Crystals of space group C2/m that contain oxygen and their minimum optical phonon frequency, Young's modulus, mean nearest-neighbour distance and bulk modulus

We calculated the minimum optical phonon frequency, Young's modulus, mean nearest-neighbour distance and bulk modulus of 12 crystals of space group C2/m that contain oxygen. The method was PET-OMat-S. The calculations ran in UPET 0.3.1.

```
crystal        min. optical phonon at Γ (cm⁻¹)  Young's modulus (GPa)  mean nearest-neighbour distance (Å)  bulk modulus (GPa)
MnRu3O8                                    174                  235.4                                 1.94               192.6
Li2ScGaO4                                  172                  140.0                                 2.06               105.6
V2NiSnO8                                   136                  117.6                                 1.79                77.1
Nb2NiSnO8                                  125                  109.2                                 1.90                71.9
NiSnP2O8                                   124                  144.5                                 1.62                84.4
VMn3O8                                     108                  248.2                                 1.92               181.5
Ta2NiSnO8                                   98                  108.4                                 1.89                72.7
Ca2ZrPtO6                                   79                  165.1                                 2.12               136.1
Ba3MoO6                                     65                   54.0                                 2.17                89.0
Ru2PbAs2H2O10                               42                   94.6                                 1.65                86.2
Hf2TiNbO8                                   37                  239.7                                 2.04               210.9
NbV2RuO8                                  -187                  245.3                                 1.97               188.9
```

The bulk modulus and the Young's modulus tend to rise together. There may be exceptions. The tendency does not hold for Ba3MoO6 and V2NiSnO8. The bulk modulus of Ba3MoO6 is 89.0 GPa, that of V2NiSnO8 is 77.1 GPa. The Young's modulus of Ba3MoO6 is 54.0 GPa, that of V2NiSnO8 is 117.6 GPa, so it is lower for Ba3MoO6.

Split the table into two groups. The 4 crystals that contain tin have a mean bulk modulus of 76.5 GPa. The rest have a mean of 148.8 GPa. The bulk modulus has no steady trend in the series V2NiSnO8 77.1 GPa, Nb2NiSnO8 71.9 GPa, Ta2NiSnO8 72.7 GPa. Here one element is replaced by heavier members of its group. Check the phonon table for negative frequencies. Each one stands for an imaginary frequency. Their presence means that this form of the structure is not stable. Whether all of these crystals can be made is not answered by such calculations. Some of them have only been studied on paper.